The minimum direct gap, effective hole mass and effective electron mass of crystals of space group R3

Calculations with rev-vdW-DF2 in CP2K give the minimum direct gap, effective hole mass and effective electron mass of 6 crystals of space group R3, collected in the table. Before the calculations, each crystal structure was relaxed with PBE.

| crystal | minimum direct gap (eV) | hole mass (mₑ) | electron mass (mₑ) |
|---|---|---|---|
| TiSi5C6 | 2.130 | 1.573 | 0.7 |
| Ga5InN6 | 1.103 | 0.329 | 0.1 |
| TiAg2WS6 | 0.638 | 0.877 | 0.6 |
| KLiTa2O6 | 2.636 | 1.546 | 0.6 |
| HfSi5C6 | 2.121 | 1.111 | 0.4 |
| ZrSi5C6 | 1.906 | 1.102 | 0.5 |

Among these crystals, the effective hole mass of TiSi5C6 is largest, at 1.573 mₑ. That of Ga5InN6 is smallest, at 0.329 mₑ. In most cases, the effective hole mass is larger where the minimum direct gap is larger. The trend does not hold for Ga5InN6 and TiAg2WS6. Although the minimum direct gap of Ga5InN6 is larger (1.103 eV versus 0.638 eV), its effective hole mass, 0.329 mₑ, is smaller than that of TiAg2WS6, 0.877 mₑ. Going down the group for the varied element, the effective hole mass changes direction along the way (TiSi5C6 1.573 mₑ, ZrSi5C6 1.102 mₑ, HfSi5C6 1.111 mₑ).